## Results for indium-doped crystals that contain sulfur: change in volume per atom, maximum gap near the Fermi level, distance to the site's neighbours and substitution energy

The table lists 6 indium-doped crystals that contain sulfur with their change in volume per atom, maximum gap near the Fermi level, distance to the site's neighbours and substitution energy. All values were calculated with r2SCAN+rVV10 in the unnamed code.

| crystal | crystal structure | defect | change in volume (%) | max. gap near the Fermi level (eV) | mean distance to neighbours (Å) | substitution energy (eV) |
|---|---|---|---|---|---|---|
| GeSnSeS | Pm | In-doped, cell of 32 atoms | 0.3 | 0.51 | 2.6829 | -0.29 |
| Hf2SnSe3S3 | P3m1 | In-doped, cell of 36 atoms | -1.0 | 0.73 | 2.6203 | 0.46 |
| AlAgHg2S4 | I-42m | In-doped, cell of 32 atoms | 0.9 | 0.85 | 2.5024 | -0.34 |
| BaBBiS4 | P-1 | In-doped, cell of 42 atoms | 1.7 | 1.82 | 2.4353 | 1.03 |
| Cu2SiS3 | Cc | In-doped, cell of 36 atoms | 2.4 | 1.50 | 2.4505 | 0.32 |
| AlGa7Se5S3 | P3m1 | In-doped, cell of 48 atoms | 0.8 | 1.53 | 2.5435 | 0.11 |

The distance to the site's neighbours and the maximum gap near the Fermi level tend to move in opposite directions. Where the distance to the site's neighbours is larger, the maximum gap near the Fermi level is mostly smaller. Not every pair follows this. In-doped AlGa7Se5S3 has a distance to the site's neighbours of 2.5435 Å, and In-doped AlAgHg2S4 one of 2.5024 Å. The maximum gap near the Fermi level of In-doped AlGa7Se5S3 is larger, however, at 1.53 eV compared with 0.85 eV. At the top of the range lies In-doped BaBBiS4, with a maximum gap near the Fermi level of 1.82 eV. At the bottom lies In-doped GeSnSeS, with 0.51 eV. The 3 crystals that contain selenium have a mean maximum gap near the Fermi level of 0.92 eV. For the others, the mean is 1.39 eV. Each defect is neutral. Its energy is stated for atoms exchanged with the pure elements.